In the table that follows, 8 crystals of four elements are listed together with their density of states near the Fermi level and maximum atomic spin moment. These values were not measured but calculated, with BLYP in SIESTA. The crystal structures had been relaxed beforehand with r2SCAN.

```
crystal,structure,DOS within 0.2 eV of the Fermi level (states/eV per atom),max. spin moment of an atom (μB)
In2CuSnO6,P-6m2,0.5,0.00
Co5IrWMo,Amm2,0.8,0.60
Ba2WMoO6,Fm-3m,0.3,1.24
MnPbPF,P4/nmm,0.6,2.36
SrMnPF,P4/nmm,0.7,2.67
Ti2FeRuO6,Cm,0.3,3.58
FeRuBi2O6,Cm,0.6,3.74
FeRuSb2O6,Cm,0.6,3.84
```

No clear relation between the maximum atomic spin moment and the density of states near the Fermi level appeared in this table. Crystals that contain oxygen, of which there were 5, had a mean density of states near the Fermi level of 0.5 states/eV per atom, compared with 0.7 states/eV per atom for all others.